# Table of formation energy and maximum zone-centre phonon frequency without LO shift for crystals of space group I-4m2

We computed the formation energy and maximum zone-centre phonon frequency without LO shift of 9 crystals of space group I-4m2 with PBE in VASP. The values are listed below.

| crystal | formation energy (eV/atom) | max. phonon at Γ, no LO shift (cm⁻¹) |
|---|---|---|
| HfNbSi2O8 | -2.846 | 1005.06 |
| Hf2SiPbO8 | -2.525 | 896.03 |
| Sc2AlN3 | -1.462 | 683.71 |
| Sc2GeS4 | -1.342 | 307.52 |
| Ga3Sb2P | -0.184 | 303.57 |
| MgCd2Se3 | -0.829 | 279.62 |
| Sc2GeSe4 | -1.192 | 246.81 |
| GaIn2SbAs2 | -0.185 | 219.08 |
| Sc2GeTe4 | -0.808 | 210.98 |

Looking down the table, one sees that the formation energy mostly runs opposite to the maximum zone-centre phonon frequency without LO shift: crystals with a higher maximum zone-centre phonon frequency without LO shift usually have a lower formation energy. A comparison of Ga3Sb2P with Sc2GeSe4 runs against this tendency: Ga3Sb2P has a higher maximum zone-centre phonon frequency without LO shift (303.57 cm⁻¹ against 246.81 cm⁻¹), and yet its formation energy, -0.184 eV/atom, is higher than the -1.192 eV/atom of Sc2GeSe4. If the table is split into the 3 crystals that contain germanium and the others, the mean maximum zone-centre phonon frequency without LO shift is 255.10 cm⁻¹ for the first group and 564.51 cm⁻¹ for the second.